We calculate the maximum gap near the Fermi level and change in volume per atom of 8 arsenic-doped crystals with r2SCAN, using VASP, and collect the results in the table below.

| crystal | crystal structure | defect | max. gap near the Fermi level (eV) | change in volume (%) |
|---|---|---|---|---|
| ScTlS2 | P6_3/mmc | As-doped, cell of 32 atoms | 1.093 | 0.42 |
| SiGe | wurtzite | As-doped, cell of 36 atoms | 0.321 | 0.10 |
| SnS2 | Fd-3m | As-doped, cell of 24 atoms | 0.359 | -1.80 |
| SiC | P6_3mc | As-doped, cell of 32 atoms | 2.425 | 0.96 |
| Si6Ge | R3m | As-doped, cell of 42 atoms | 0.619 | -0.22 |
| HfPN3 | Amm2 | As-doped, cell of 30 atoms | 1.131 | 1.75 |
| Ba5Ta4O15 | P-3m1 | As-doped, cell of 24 atoms | 0.722 | 7.43 |
| Mg7ZnO8 | P2/m | As-doped, cell of 32 atoms | 1.707 | 8.08 |

The largest value of the change in volume per atom belongs to As-doped Mg7ZnO8 (8.08 %) and the smallest to As-doped SnS2 (-1.80 %). The change in volume per atom and the maximum gap near the Fermi level tend to move together: where the change in volume per atom is larger, the maximum gap near the Fermi level is usually larger too. A case that does not fit is the comparison of As-doped Ba5Ta4O15 (change in volume per atom 7.43 %, maximum gap near the Fermi level 0.722 eV) with As-doped SiC (change in volume per atom 0.96 %, maximum gap near the Fermi level 2.425 eV), where the larger change in volume per atom is accompanied by a smaller maximum gap near the Fermi level.